Effective electron mass and formation energy of crystals that contain phosphorus

This table gives effective electron mass and formation energy for 11 crystals that contain phosphorus. Calculations done in VASP 6.6.1 at the PBEsol level.

```
crystal,electron mass (mₑ),formation energy (eV/atom)
Al4As3PO16 (I-4),0.634,-2.2009
NaLiAsPN4 (I-4),0.517,-0.4886
LiPSe2 (Cc),0.394,-0.5270
InPS4 (I-4),0.349,-0.3930
YAl3PN3 (Cm),0.342,-1.2228
Al7GaP8 (R3m),0.328,-0.5521
As2PN5 (Cm),0.327,0.3178
GaIn3P4 (P3m1),0.073,-0.2206
AlGa5As4P2 (P1),0.072,-0.3604
Ga4InAs2P3 (R3m),0.065,-0.3124
AlIn2As2P (I-4m2),0.048,-0.2684
```

Trend: higher formation energy, smaller effective electron mass. It holds for most rows, not all. NaLiAsPN4 is an exception with respect to YAl3PN3. Its formation energy is higher (-0.4886 eV/atom against -1.2228 eV/atom), but its effective electron mass is larger (0.517 mₑ against 0.342 mₑ).